# Table of defect formation energy and gap between filled and empty levels for point defects in crystals that contain indium

Below you find the defect formation energy and gap between filled and empty levels for 9 point defects in crystals that contain indium. The numbers are calculated values. We used r2SCAN in VASP 6.6.1.

```
crystal,crystal structure,defect,defect formation energy (eV),gap between filled and empty levels (eV)
Ga2InP3,P6_3mc,"Ga-on-P antisite (next to 4 Ga), cell of 36 atoms",2.59,0.00
InBO3,R-3c,"O vacancy, cell of 39 atoms",5.95,2.74
AlIn5As6,Cm,"Al-on-As antisite (site 1 of 6), cell of 36 atoms",3.08,0.00
Ga3In2P3S3,Pmm2,"S interstitial, cell of 34 atoms",0.80,1.68
GaIn5As5P,P3m1,"As-on-In antisite (site 5 of 5), cell of 36 atoms",2.06,0.00
Ga4In2As3P3,Cm,"As-on-In antisite (next to 2 As and 2 P), cell of 24 atoms",1.90,0.04
InAgSe2,I-42d,"In-on-Ag antisite, cell of 32 atoms",0.87,0.00
In4PN3,P-43m,"P vacancy, cell of 31 atoms",1.28,0.00
In7As6P,R3,"As vacancy (site 2 of 2), cell of 27 atoms",3.00,0.00
```

Of all crystals here, the O vacancy in InBO3 has the highest defect formation energy: 5.95 eV. The S interstitial in Ga3In2P3S3 has the lowest defect formation energy: 0.80 eV. The gap between filled and empty levels and the defect formation energy do not follow each other in any clear way in this set. The 6 crystals that contain phosphorus have a mean defect formation energy of 1.94 eV. For the others the mean is 3.30 eV.

Each defect is neutral. Its energy is counted for atoms exchanged with the pure elements.